Computed maximum atomic spin moment, mean nearest-neighbour distance and density for crystals that contain oxygen

Using GPAW with PBE, we computed the maximum atomic spin moment, mean nearest-neighbour distance and density of 12 crystals that contain oxygen, and the table reports the results. Unlike the other columns, the mean atomic mass is fixed by the formula and was not calculated.

\begin{tabular}{lrrrrr}
\hline
crystal & structure & max. spin moment of an atom (μB) & mean nearest-neighbour distance (Å) & density (g/cm³) & mean atomic mass (u) \\
\hline
Hf2TiNbO8 & I-4m2 & 0.432 & 2.155 & 8.25 & 52.15 \\
TiFeBi2O6 & Amm2 & 3.396 & 1.938 & 6.58 & 61.77 \\
SrCoSO & Pmmm & 1.814 & 2.253 & 4.38 & 48.65 \\
HfTiNi2O6 & R3 & 1.584 & 1.984 & 6.72 & 43.97 \\
MgMnO2 & R-3m & 4.343 & 2.168 & 4.40 & 27.81 \\
CrFeO3 & R32 & 3.663 & 1.957 & 5.19 & 31.17 \\
NbRuPb2O6 & P4/mmm & 0.833 & 2.143 & 8.92 & 70.44 \\
VAsO4 & Cmcm & 1.782 & 1.767 & 4.34 & 31.64 \\
Sr2MnFeO6 & Fm-3m & 3.054 & 2.094 & 5.48 & 38.20 \\
SrScMnFeO6 & R3 & 3.795 & 2.019 & 4.94 & 33.94 \\
SrFeO3 & cubic perovskite & 2.912 & 2.090 & 5.52 & 38.29 \\
Ba2VSiO6 & P4/mmm & 0.997 & 2.071 & 6.25 & 44.97 \\
\hline
\end{tabular}

Among these crystals, MgMnO2 has the largest maximum atomic spin moment, 4.343 μB, and Hf2TiNbO8 the smallest, 0.432 μB. A larger maximum atomic spin moment is mostly accompanied by a lower mean atomic mass in this set, though not in every case. Compared with HfTiNi2O6, TiFeBi2O6 has a larger maximum atomic spin moment (3.396 μB versus 1.584 μB) but a mean atomic mass that is higher (61.77 u versus 43.97 u), contrary to the general tendency. Averaged over the 3 crystals that contain manganese, the maximum atomic spin moment is 3.731 μB. For the remaining crystals, the average is 1.935 μB.